Computed shear modulus and Grüneisen parameter across crystals of space group P-4m2 that contain sulfur

The table lists shear modulus and Grüneisen parameter for 10 crystals of space group P-4m2 that contain sulfur. All values were calculated with PBEsol in Quantum ESPRESSO.

| crystal | shear modulus (GPa) | Grüneisen parameter at 300 K |
|---|---|---|
| ZnBeS2 | 46.61 | 0.835 |
| Be2TeS | 50.92 | 0.849 |
| MgZnS2 | 23.92 | 0.588 |
| MgHgS2 | 16.44 | 0.263 |
| ZnHgS2 | 22.83 | 0.643 |
| Cd2SeS | 16.25 | 0.445 |
| Zn2SeS | 31.34 | 0.821 |
| Zn2SO | 35.11 | 0.776 |
| Be2SeS | 59.58 | 0.846 |
| Hf2SiGeS2 | 96.15 | 1.585 |

Grüneisen parameter and shear modulus tend to move together. Where the Grüneisen parameter is larger, the shear modulus is mostly higher. Be2TeS goes against this. Its Grüneisen parameter is larger than that of Be2SeS, 0.849 against 0.846. Yet its shear modulus is lower: 50.92 GPa against 59.58 GPa. The highest shear modulus belongs to Hf2SiGeS2 (96.15 GPa). The lowest shear modulus belongs to Cd2SeS (16.25 GPa).